In this table you will find 6 crystals of two elements. I computed their band gap and refractive index with LDA, running VASP 6.6.1. I should add that the structures themselves were relaxed earlier with PBEsol, not with the method used for these values. The column with the mean atomic mass needs no calculation, since the formula already fixes it. Band gaps calculated with LDA are usually smaller than measured ones.

| crystal | structure | band gap (eV) | long-wavelength refractive index | mean atomic mass (u) |
|---|---|---|---|---|
| CaI2 | Pnnm | 3.22 | 2.01 | 97.96 |
| CaBr2 | Pnnm | 4.36 | 1.84 | 66.63 |
| KBr | rock salt | 4.09 | 1.63 | 59.50 |
| KCl | rock salt | 4.82 | 1.56 | 37.27 |
| CaF2 | fluorite | 7.07 | 1.53 | 26.02 |
| MgF2 | fluorite | 6.13 | 1.46 | 20.77 |

The ranking by refractive index carries over unchanged to mean atomic mass. If we sort the table by refractive index, MgF2 comes at one end with 1.46 and CaI2 at the other with 2.01.